### Computed maximum zone-centre phonon frequency without LO shift, minimum optical phonon frequency, density and formation energy for crystals of space group Cmcm

Below are calculated maximum zone-centre phonon frequency without LO shift, minimum optical phonon frequency, density and formation energy for 17 crystals of space group Cmcm. The values come from MACE-MPA-0 calculations run in MACE.

```
crystal	max. phonon at Γ, no LO shift (cm⁻¹)	min. optical phonon at Γ (cm⁻¹)	density (g/cm³)	formation energy (eV/atom)
Nb3Mo	230	156.0	8.893	-0.053
Au2SiP2	485	-133.5	8.078	0.137
InCd2O	296	10.6	7.379	-0.471
NiB	694	195.4	7.268	-0.250
CaTe4S	283	-35.9	4.336	-0.386
AgPbI3	111	-34.9	6.153	-0.547
NiP	256	90.8	6.081	-0.197
Li4SiO4	871	91.2	2.335	-2.472
V3Mo	286	176.6	7.400	-0.072
LaTi2NbO7	610	-132.1	5.208	-3.032
CaTi2PbO6	767	-169.5	6.043	-2.851
YSc2N3	578	91.9	4.806	-1.827
BaCaZr2O6	734	55.9	5.222	-3.354
CaSeO4	839	53.6	3.439	-1.818
Mn3B	520	151.3	7.660	-0.336
TaMo2	231	117.3	12.564	-0.160
RbInSe	119	-57.6	4.664	-0.490
```

Across the table, formation energy and density largely rise together. CaTe4S and CaTi2PbO6 do not follow this: CaTe4S has the higher formation energy (−0.386 eV/atom against −2.851 eV/atom), but its density is lower (4.336 g/cm³ against 6.043 g/cm³). The mean density is 9.619 g/cm³ for the 3 crystals that contain molybdenum and 5.619 g/cm³ for all others. Phonon frequencies listed as negative are imaginary. Where they occur, the structure is not stable as given.